**Computed formation energy, minimum direct gap, density and volume per atom for a set of crystals of four elements**

The table lists the formation energy, minimum direct gap, density and volume per atom of 11 crystals of four elements, all calculated with PW91 in SIESTA.

<table>
<tr><th>crystal</th><th>structure</th><th>formation energy (eV/atom)</th><th>minimum direct gap (eV)</th><th>density (g/cm³)</th><th>volume per atom (Å³)</th></tr>
<tr><td>Sr2HfTiO6</td><td>P4/mmm</td><td>-3.416</td><td>2.148</td><td>6.23</td><td>13.3</td></tr>
<tr><td>Ba2SrTi3O9</td><td>P4mm</td><td>-3.324</td><td>2.335</td><td>5.55</td><td>13.0</td></tr>
<tr><td>Sr3LiSbO6</td><td>R-3c</td><td>-2.558</td><td>3.185</td><td>5.05</td><td>14.6</td></tr>
<tr><td>LaVN2F2</td><td>Imma</td><td>-2.305</td><td>1.333</td><td>4.23</td><td>16.7</td></tr>
<tr><td>GaInCu2O4</td><td>P2/m</td><td>-1.196</td><td>0.389</td><td>6.05</td><td>12.9</td></tr>
<tr><td>Cs2Rb2Se3S3</td><td>Cm</td><td>-0.983</td><td>0.980</td><td>3.59</td><td>35.7</td></tr>
<tr><td>Rb2K2Se3S3</td><td>Cm</td><td>-0.920</td><td>0.879</td><td>3.01</td><td>32.1</td></tr>
<tr><td>Be2HgSeS2</td><td>Imm2</td><td>-0.667</td><td>1.245</td><td>5.34</td><td>18.7</td></tr>
<tr><td>AlIn2BN4</td><td>I-4</td><td>-0.624</td><td>1.472</td><td>5.81</td><td>11.6</td></tr>
<tr><td>AlInB2N4</td><td>P3m1</td><td>-0.540</td><td>0.903</td><td>4.77</td><td>9.5</td></tr>
<tr><td>Ga3In4As2P5</td><td>R3m</td><td>-0.290</td><td>0.234</td><td>4.56</td><td>25.3</td></tr>
</table>

Of all entries, Sr3LiSbO6 shows the largest minimum direct gap and Ga3In4As2P5 the smallest minimum direct gap. In general, the minimum direct gap is smaller where the formation energy is higher, though not in every case.

AlIn2BN4 and GaInCu2O4 go against the tendency. With -0.624 eV/atom against -1.196 eV/atom, the formation energy of AlIn2BN4 is higher, while its minimum direct gap, 1.472 eV, is larger than that of GaInCu2O4, 0.389 eV. The trend also fails for Sr3LiSbO6 relative to Sr2HfTiO6. Although its formation energy is higher (-2.558 eV/atom versus -3.416 eV/atom), Sr3LiSbO6 has a minimum direct gap of 3.185 eV, which is larger than the 2.148 eV of Sr2HfTiO6. Averaged over the 3 crystals that contain strontium, the minimum direct gap is 2.556 eV. For the remaining crystals it is 0.929 eV.